We calculated the volume per atom and density of 11 crystals that contain tungsten. The method was PBEsol, and the program was VASP 6.6.1. The results are in the table. The mean atomic mass came from the formula alone, not from the calculations.

```
crystal     structure  volume per atom (Å³)  density (g/cm³)  mean atomic mass (u)
WSO6             Cmmm                11.939              5.4                 38.99
Li4V2WMoO8        P-1                 8.534              6.5                 33.59
ZrVWC3           P3m1                10.491              9.6                 60.34
W2MoSi3Ge3         C2                14.109             10.0                 85.09
WMoSiB           P3m1                12.820             10.3                 79.67
Hf3WO8          P-4m2                10.476             11.2                 70.61
Fe3W            Fm-3m                11.959             12.2                 87.84
Zr2V3W4Mo        Cmm2                15.704             12.3                116.66
VW              Fd-3m                14.355             13.6                117.39
NbW2            P-3m1                16.185             15.8                153.53
Ta3W4            C2/m                16.386             18.5                182.60
```

Ta3W4 had the largest volume per atom in the table, 16.386 Å³. Li4V2WMoO8 had the smallest, 8.534 Å³. We saw a tendency in the table. Where the mean atomic mass was higher, the volume per atom was mostly larger too. Hf3WO8 went against this. Its mean atomic mass was higher than that of WSO6 (70.61 u against 38.99 u). Yet its volume per atom was smaller: 10.476 Å³ against 11.939 Å³.